Computed density and volume per atom of crystals that contain niobium

For 16 crystals that contain niobium, we calculated density and volume per atom with SevenNet-0 as implemented in SevenNet 0.13.0, and the results are collected below. Unlike the other columns, the mean atomic mass needs no calculation, since the formula fixes it.

| crystal | structure | mean atomic mass (u) | density (g/cm³) | volume per atom (Å³) |
|---|---|---|---|---|
| HfTi2NbO8 | Pmmm | 41.26 | 5.90 | 11.61 |
| NbCr2 | P6_3/mmc | 65.63 | 7.75 | 14.06 |
| CaNb2O6 | Fm-3m | 35.76 | 4.20 | 14.14 |
| NbMo3 | P2/m | 95.19 | 9.58 | 16.50 |
| Ta2NbCo9 | P4/mmm | 82.10 | 11.28 | 12.09 |
| Ta3Nb2N5 | P-6m2 | 79.87 | 12.04 | 11.01 |
| TaNb3N4 | P-6m2 | 64.46 | 9.83 | 10.89 |
| Sr2LaNbO6 | P4/mmm | 50.30 | 5.10 | 16.38 |
| TaNbN2 | Amm2 | 75.47 | 11.37 | 11.02 |
| HfNb3O8 | C222 | 48.77 | 5.98 | 13.55 |
| K3TaNb2O9 | P4mm | 41.87 | 5.16 | 13.48 |
| Nb2CrFe | P4/mmm | 73.41 | 8.49 | 14.36 |
| Nb4AsP3 | C2 | 67.43 | 6.71 | 16.70 |
| NbVAg2O6 | Fm-3m | 45.56 | 6.27 | 12.07 |
| SrNbO3 | R-3c | 45.70 | 5.59 | 13.58 |
| Li2NbBiO6 | C2/m | 41.18 | 5.14 | 13.31 |

As a rule, crystals with a higher density here also have a higher mean atomic mass, though not every pair follows it. The tendency does not hold for HfTi2NbO8 and Sr2LaNbO6. The density is 5.90 g/cm³ for HfTi2NbO8 and 5.10 g/cm³ for Sr2LaNbO6, while the mean atomic mass is 41.26 u and 50.30 u respectively, so the mean atomic mass of HfTi2NbO8 is lower. The volume per atom is 16.38 Å³ for Sr2LaNbO6 and 11.61 Å³ for HfTi2NbO8. This extra room is what makes Sr2LaNbO6 the less dense crystal, despite its heavier atoms. The density runs from 4.20 g/cm³ for CaNb2O6 up to 12.04 g/cm³ for Ta3Nb2N5. If we split the table, the 3 crystals that contain nitrogen average 11.08 g/cm³ in density, the remaining ones 6.70 g/cm³.